## Single layers: mean nearest-neighbour distance and density of states near the Fermi level

This screening covers 13 single layers. For each crystal, the mean nearest-neighbour distance and density of states near the Fermi level were computed at the r2SCAN level using VASP 6.6.1.

| crystal | mean nearest-neighbour distance (Å) | DOS within 0.2 eV of the Fermi level (states/eV per atom) |
|---|---|---|
| MgC12 | 1.50 | 0.135 |
| NaC12 | 1.52 | 0.185 |
| CrS2 | 2.35 | 0.656 |
| CrSe2 | 2.49 | 0.597 |
| Cr2PTe2 | 2.57 | 0.316 |
| Ti2PTe2 | 2.61 | 0.397 |
| PtMoTe3Se | 2.63 | 0.635 |
| GeTeSe | 2.66 | 0.440 |
| CrTe2 | 2.71 | 0.425 |
| MoTe2 | 2.73 | 0.154 |
| NbSnTe4 | 2.84 | 0.555 |
| In2GeTe4 | 2.91 | 0.192 |
| SbI2 | 3.33 | 0.514 |

No clear trend links the mean nearest-neighbour distance to the density of states near the Fermi level here. The density of states near the Fermi level of CrS2 is the highest in this set, at 0.656 states/eV per atom. At the other end, MgC12 has a density of states near the Fermi level of 0.135 states/eV per atom.